Comparing minimum direct gaps in crystals that contain carbon

We calculated the minimum direct gaps of 12 crystals that contain carbon with HSEsol, using VASP. The results are shown in the table below. These calculations did not relax the structures themselves. The structures had already been relaxed with PBEsol. The mean atomic mass in the table comes from the formula of each crystal, not from the calculations.

| crystal | structure | minimum direct gap (eV) | mean atomic mass (u) |
|---|---|---|---|
| CO2 | P3_121 | 8.5 | 14.7 |
| CO2 | P3_221 | 8.6 | 14.7 |
| CO2 | P6_222 | 8.6 | 14.7 |
| SiC | wurtzite | 5.0 | 20.0 |
| TiSiC2 | R3m | 2.2 | 25.0 |
| Al6SeC3S2 | P31m | 2.7 | 28.4 |
| GeC | R-3m | 2.6 | 42.3 |
| Na2PtC2 | P-3m1 | 0.9 | 53.0 |
| HfSiC2 | P6_3mc | 1.7 | 57.6 |
| K2PtC2 | P-3m1 | 1.5 | 59.5 |
| Rb2PtC2 | P-3m1 | 1.7 | 78.0 |
| Cs2PtC2 | P-3m1 | 1.9 | 97.0 |

There is a tendency in the table: where the mean atomic mass is higher, the minimum direct gap is usually smaller. It is a tendency, not a strict law, so some crystals may not follow it. One exception is given by Cs2PtC2 and Na2PtC2, with values of mean atomic mass of 97.0 u and 53.0 u and values of minimum direct gap of 1.9 eV and 0.9 eV. Here the crystal with the higher mean atomic mass, Cs2PtC2, has the larger minimum direct gap. The 3 crystals that contain oxygen have a mean minimum direct gap of 8.6 eV, while the rest have a mean of 2.2 eV. A simple series shows a clear trend. In Na2PtC2 0.9 eV, K2PtC2 1.5 eV, Rb2PtC2 1.7 eV, Cs2PtC2 1.9 eV, one element is replaced by the next one down its group, and each replacement raises the minimum direct gap.